**Calculated work function, mean nearest-neighbour distance and surface energy across films that contain sodium**

The values of work function, mean nearest-neighbour distance and surface energy in the table come from PBE calculations in the unnamed code on 8 films that contain sodium.

| crystal | crystal structure | film | work function (eV) | mean nearest-neighbour distance (Å) | surface energy (J/m²) |
|---|---|---|---|---|---|
| Na2Au(100) | I4/mcm | 11.1 Å | 2.51 | 2.947 | 0.4 |
| Na2Zn(101) | I4/mcm | 9.0 Å | 2.74 | 2.911 | 0.3 |
| NaTl(001) | Fd-3m | 5.8 Å | 2.86 | 3.298 | 0.4 |
| Na6BiSb(11-20) | P-6m2 | 8.1 Å | 3.53 | 3.101 | 0.4 |
| Na2LiRh3O6(010) | C2/m | 9.4 Å | 3.58 | 2.077 | 1.6 |
| NaHg2(10-10) | P6/mmm | 13.4 Å | 3.79 | 3.144 | 0.4 |
| Na2CoSnO4(010) | C2/m | 7.9 Å | 3.93 | 2.065 | 0.8 |
| NaCuO2(010) | C2/m | 5.5 Å | 5.50 | 1.932 | 2.1 |

A higher surface energy tends to go with a larger work function in this set. An exception is Na2Au(100), whose surface energy of 0.4 J/m² is higher than that of Na2Zn(101) (0.3 J/m²), while its work function, 2.51 eV, is smaller than that of Na2Zn(101), 2.74 eV. For the 3 crystals that contain oxygen, the mean work function is 4.34 eV, while the remaining crystals average 3.09 eV. Of all entries, NaCuO2(010) has the largest work function, at 5.50 eV, and Na2Au(100) has the smallest, at 2.51 eV.